Calculated mean nearest-neighbour distance, density and band gap of crystals that contain tellurium

Below are 10 crystals that contain tellurium with their mean nearest-neighbour distance, density and band gap. We computed them with r2SCAN, using VASP. Unlike the other columns, the mean atomic mass follows directly from the formula.

| crystal | structure | mean atomic mass (u) | mean nearest-neighbour distance (Å) | density (g/cm³) | band gap (eV) |
|---|---|---|---|---|---|
| Hg4Te3S | P-43m | 152 | 2.7050 | 7.639 | 0.00 |
| CdHg6Te4Se3 | R3m | 147 | 2.7555 | 7.429 | 0.00 |
| SnPb4Te3S2 | R-3m | 139 | 3.1156 | 7.495 | 0.58 |
| Zn2CdHg3Te6 | Cm | 134 | 2.7310 | 6.751 | 0.42 |
| CdHg3TeSeS2 | Amm2 | 123 | 2.6197 | 7.015 | 0.00 |
| NaAuTe4 | P2/c | 122 | 2.7565 | 6.039 | 0.62 |
| HfTiTe2 | P-62m | 120 | 2.8417 | 8.893 | 0.00 |
| Cd4TeS3 | R-3m | 84 | 2.7798 | 6.287 | 0.00 |
| Cd6TeS5 | P31m | 80 | 2.5693 | 4.950 | 1.39 |
| Al2Ag2TeSe3 | C2 | 79 | 2.4919 | 5.060 | 1.68 |

The mean band gap is 0.10 eV for the 4 crystals that contain mercury and 0.71 eV for the rest. Crystals with a larger band gap mostly have a lower density. Compare SnPb4Te3S2 and Cd4TeS3. SnPb4Te3S2 has a larger band gap (0.58 eV, against 0.00 eV for Cd4TeS3), but a higher density (7.495 g/cm³, against 6.287 g/cm³).